# Computed effective hole mass, elastic constant C44 and transverse speed of sound for crystals that contain nitrogen

The entries in the table are the effective hole mass, elastic constant C44 and transverse speed of sound of 11 crystals that contain nitrogen, computed with PBEsol in Quantum ESPRESSO 7.5.

\begin{tabular}{lrrrr}
\hline
crystal & structure & hole mass (mₑ) & C44 (GPa) & transverse speed of sound (km/s) \\
\hline
GaInN2 & P-4m2 & 0.1 & 104 & 3.323 \\
Sc2AlGaN4 & P4/mmm & 0.3 & 176 & 5.681 \\
MgIn2GeN4 & I-4 & 0.3 & 99 & 3.394 \\
B3AsN2 & I-4m2 & 0.4 & 253 & 6.951 \\
Sc3In2N5 & I4/mmm & 0.5 & 140 & 4.565 \\
Al2InBN4 & P-42m & 0.5 & 156 & 4.952 \\
ZnSiN2 & R3m & 0.6 & 77 & 4.384 \\
Sc2Ga3InN6 & P-3m1 & 0.7 & 94 & 4.052 \\
TiZnN2 & I-42d & 0.9 & 80 & 3.411 \\
HfBN2Cl & I-4m2 & 1.0 & 15 & 2.256 \\
HfSi4GeN8 & F-43m & 1.3 & 191 & 4.841 \\
\hline
\end{tabular}

The elastic constant C44 ranges from 15 GPa for HfBN2Cl to 253 GPa for B3AsN2. Crystals with a higher elastic constant C44 tend to have a higher transverse speed of sound as well, although the trend is not without exceptions. GaInN2 and ZnSiN2 go against this trend. GaInN2 has the higher elastic constant C44 of the two (104 GPa against 77 GPa), yet its transverse speed of sound, 3.323 km/s, is lower than that of ZnSiN2, 4.384 km/s.